Computed values of mean nearest-neighbour distance, elastic constant C33, transverse speed of sound and shear modulus for crystals of space group R-3m

The table below contains 9 crystals of space group R-3m, together with their mean nearest-neighbour distance, elastic constant C33, transverse speed of sound and shear modulus as calculated in MACE 0.3.16 with MACE-MPA-0.

| crystal | mean nearest-neighbour distance (Å) | C33 (GPa) | transverse speed of sound (km/s) | shear modulus (GPa) |
|---|---|---|---|---|
| NbAlN2 | 2.09 | 565.37 | 4.921 | 153 |
| TiNbO4 | 2.14 | 268.73 | 3.316 | 61 |
| Nb2BO | 2.26 | 346.63 | 3.311 | 82 |
| HfNbO4 | 2.19 | 323.97 | 3.310 | 94 |
| TiNbAl3Co3 | 2.64 | 267.94 | 3.215 | 63 |
| Cr4MoN5 | 2.07 | 205.52 | 2.723 | 51 |
| Mg2ZnCdSe4 | 2.75 | 109.37 | 2.271 | 27 |
| Rh3Pb2Te2 | 2.73 | 86.46 | 1.737 | 31 |
| TaCu | 2.78 | 251.06 | 1.601 | 34 |

Crystals with a larger mean nearest-neighbour distance tend to have a lower transverse speed of sound. The tendency does not hold for every pair. For Nb2BO, the mean nearest-neighbour distance is larger than for Cr4MoN5 (2.26 Å and 2.07 Å), but the transverse speed of sound is higher (3.311 km/s and 2.723 km/s). Of all crystals listed, TaCu has the largest mean nearest-neighbour distance (2.78 Å), while Cr4MoN5 has the smallest (2.07 Å). Although the mean nearest-neighbour distance of NbAlN2 (2.09 Å) is close to that of Cr4MoN5 (2.07 Å), their transverse speed of sound differs clearly: 4.921 km/s against 2.723 km/s.